# Properties of crystals that contain lanthanum: formation energy, band gap and effective hole mass

For 6 crystals that contain lanthanum, the formation energy, band gap and effective hole mass were computed with BLYP using SIESTA 5.4.2, and the results are given in the table. With BLYP, calculated band gaps tend to fall below the measured values.

```
crystal	formation energy (eV/atom)	band gap (eV)	hole mass (mₑ)
NaLaHf2O6 (I-42m)	-3.46	3.7	1.29
NaLaZr2O6 (I-42m)	-3.39	3.4	1.34
SrLa4PbO8 (Amm2)	-3.21	3.1	3.28
La2PbO4 (Cmcm)	-2.92	2.7	1.36
LaGa2BiO6 (R3)	-2.04	2.4	2.02
NaLaSn2O6 (I-42m)	-2.04	1.0	1.35
```

Of the crystals listed, NaLaHf2O6 has the largest band gap, at 3.7 eV, and NaLaSn2O6 has the smallest, at 1.0 eV. There is a general tendency for the band gap to be smaller when the formation energy is higher.